Here are the band gap, mean nearest-neighbour distance and work function of 11 films that contain arsenic. None of these values is taken from experiment: each comes from my own PBE calculation in the unnamed code.

```
crystal           crystal structure                    film  band gap (eV)  mean nearest-neighbour distance (Å)  work function (eV)
HfNi2Pt2As2(001)                  –  8 Å, Pt at the surface           0.00                               2.4165                4.88
Mg2Sn2As3(11-20)                R3m                   6.1 Å           0.00                               2.6719                4.26
AlNi2As(100)                 Pmn2_1                  10.6 Å           0.00                               2.3527                4.70
NbMoAs2(10-10)                P-3m1                  14.4 Å           0.00                               2.5386                4.57
HfNi4As2(001)                     –  8 Å, Ni at the surface           0.00                               2.3935                4.58
Al2AsP(11-20)                  R-3m                  12.7 Å           0.00                               2.5025                4.68
CsRb4Ca2As3(100)             I4/mmm                   8.2 Å           0.00                               3.3045                2.04
GdCuAs2(100)                 P4/nmm                   5.9 Å           0.00                               2.6258                4.30
GaCoCuAs(010)                Pmn2_1                   5.8 Å           0.00                               2.4288                4.44
SrPtAs(11-20)              P6_3/mmc                   4.3 Å           0.00                               2.6323                3.48
KFe2As2(101)                 I4/mmm                   7.2 Å           0.00                               2.5194                3.91
```

In this table CsRb4Ca2As3(100) has the largest mean nearest-neighbour distance, 3.3045 Å, and AlNi2As(100) the smallest, 2.3527 Å. Crystals with a larger work function mostly have a smaller mean nearest-neighbour distance. I note an exception in GdCuAs2(100) and KFe2As2(101): GdCuAs2(100) has the larger work function (4.30 eV, against 3.91 eV for KFe2As2(101)), while its mean nearest-neighbour distance of 2.6258 Å is larger than the 2.5194 Å of KFe2As2(101).